This table holds minimum direct gap, maximum zone-centre phonon frequency without LO shift and lattice parameter a of 9 crystals with the half-Heusler structure. None of it is measured. I calculated everything with PBEsol in VASP. I took the mean atomic mass from the formula, not from the calculations.

<table>
<tr><th>crystal</th><th>minimum direct gap (eV)</th><th>mean atomic mass (u)</th><th>max. phonon at Γ, no LO shift (cm⁻¹)</th><th>a (Å)</th></tr>
<tr><td>CsKTe</td><td>2.247</td><td>99.9</td><td>84.98</td><td>8.5047</td></tr>
<tr><td>CsKSe</td><td>2.312</td><td>83.7</td><td>100.55</td><td>8.0200</td></tr>
<tr><td>CsKS</td><td>2.577</td><td>68.0</td><td>144.40</td><td>7.7424</td></tr>
<tr><td>TiInAu</td><td>0.756</td><td>119.9</td><td>199.40</td><td>6.2491</td></tr>
<tr><td>CeSeO</td><td>1.071</td><td>78.4</td><td>228.75</td><td>6.2289</td></tr>
<tr><td>NbInPt</td><td>0.512</td><td>134.3</td><td>189.28</td><td>6.1969</td></tr>
<tr><td>CeSO</td><td>1.254</td><td>62.7</td><td>325.01</td><td>6.0158</td></tr>
<tr><td>ZrSeO</td><td>1.308</td><td>62.1</td><td>263.40</td><td>5.9279</td></tr>
<tr><td>ScNiP</td><td>1.371</td><td>44.9</td><td>317.23</td><td>5.6168</td></tr>
</table>

Of all entries, CeSO has the highest maximum zone-centre phonon frequency without LO shift (325.01 cm⁻¹) and CsKTe the lowest (84.98 cm⁻¹). A higher maximum zone-centre phonon frequency without LO shift tends to go with a smaller lattice parameter a, though not in every case. TiInAu and NbInPt go against this. TiInAu has the higher maximum zone-centre phonon frequency without LO shift (199.40 cm⁻¹ against 189.28 cm⁻¹), yet its lattice parameter a is larger: 6.2491 Å against 6.1969 Å. In the series CsKS 144.40 cm⁻¹, CsKSe 100.55 cm⁻¹, CsKTe 84.98 cm⁻¹, one element steps down its group, and the maximum zone-centre phonon frequency without LO shift falls at each step. Mean maximum zone-centre phonon frequency without LO shift: 109.98 cm⁻¹ for the 3 crystals that contain potassium, 253.84 cm⁻¹ for the rest.